Computed values of ionisation energy, band gap and electron affinity for films that contain magnesium

Below are 15 films that contain magnesium with their ionisation energy, band gap and electron affinity. All values are calculated, with HSE06 in VASP. The structures used here were relaxed beforehand with PBEsol.

```
crystal            crystal structure                     film  ionisation energy (eV)  band gap (eV)  electron affinity (eV)
Li3Mg4AgN4(101)                    –  12 Å, Ag at the surface                    3.66            1.0                    2.67
Mg5Zn3Hg2O10(001)                  –  11 Å, Hg at the surface                    3.98            0.8                    3.18
SrMg2Bi2(11-20)                P-3m1                    9.6 Å                    4.30            1.2                    3.13
MgZnHg3Te5(100)                 Imm2                    9.1 Å                    5.55            1.7                    3.83
Mg2SeS(010)                     Pmmn                   16.0 Å                    5.57            2.9                    2.71
MgHgTeSe(11-20)                  R3m                   11.1 Å                    5.83            1.7                    4.11
MgGeN2(11-20)                   P3m1                    4.8 Å                    6.01            2.0                    4.02
Mg3TeSeS(100)                   Imm2                   10.7 Å                    6.05            3.0                    3.10
Mg4TeSeS2(11-20)                P3m1                    8.4 Å                    6.34            3.4                    2.98
Mg2ZnO3(10-10)                 P-3m1                    5.2 Å                    6.62            2.7                    3.89
MgCdSe2(11-20)                   R3m                    8.5 Å                    6.63            2.9                    3.68
MgH2(100)                     rutile                    6.7 Å                    6.65            4.3                    2.39
MgZn3O4(11-20)                  P3m1                    8.1 Å                    6.97            3.3                    3.63
MgGeO3(001)                     C2/c                   10.2 Å                    7.53            4.2                    3.34
MgSnO3(11-20)                    R-3                   10.6 Å                    7.91            2.9                    5.04
```

As a rule, the band gap and the ionisation energy rise together in this table, though not in every case. I note Mg4TeSeS2(11-20) and MgSnO3(11-20) as one departure from the rule. The band gap of Mg4TeSeS2(11-20) (3.4 eV) is larger than that of MgSnO3(11-20) (2.9 eV), and still its ionisation energy, 6.34 eV, is lower than 7.91 eV. The tendency likewise fails for Mg2SeS(010) and MgGeN2(11-20). With 2.9 eV, Mg2SeS(010) has the larger band gap of the two (MgGeN2(11-20): 2.0 eV), and still its ionisation energy of 5.57 eV is lower than the 6.01 eV of MgGeN2(11-20).